# Films with (100) faces that contain nitrogen: ionisation energy, electron affinity and band gap

The following values are calculated, not measured: ionisation energy, electron affinity and band gap for 8 films with (100) faces that contain nitrogen, obtained with HSE06@PBE in GPAW 26.7.0. The geometries used here come from an earlier relaxation with PBEsol.

\begin{tabular}{lrrrrr}
\hline
crystal & crystal structure & film & ionisation energy (eV) & electron affinity (eV) & band gap (eV) \\
\hline
TaNO(100) & C2/m & 12.4 Å & 7.690 & 4.04 & 3.653 \\
Al2GaN3(100) & Cmc2\_1 & 14.1 Å & 6.794 & 2.72 & 4.078 \\
CsCNO(100) & Pnma & 11.7 Å & 6.786 & 1.12 & 5.662 \\
ZnSiN2(100) & Pna2\_1 & 13.1 Å & 6.568 & 3.03 & 3.541 \\
NaN3(100) & C2/m & 11.8 Å & 6.303 & 0.89 & 5.417 \\
Sr2CN2Cl2(100) & C2/m & 4.8 Å & 6.006 & 1.41 & 4.599 \\
AlGaInN3(100) & P2\_1 & 4.9 Å & 5.938 & 4.00 & 1.935 \\
AlIn2N3(100) & Cmc2\_1 & 5.1 Å & 5.588 & 4.21 & 1.377 \\
\hline
\end{tabular}

As a rule, though not without exceptions, a larger electron affinity goes together with a smaller band gap in this table. An exception is TaNO(100): its electron affinity (4.04 eV) is larger than that of ZnSiN2(100) (3.03 eV), yet its band gap (3.653 eV) is larger than that of ZnSiN2(100) (3.541 eV).

TaNO(100) and AlGaInN3(100) have nearly the same electron affinity (4.04 eV and 4.00 eV), but clearly different band gaps (3.653 eV and 1.935 eV). Averaged over the 3 crystals that contain aluminium, the band gap is 2.463 eV. For the rest of the table the mean is 4.574 eV.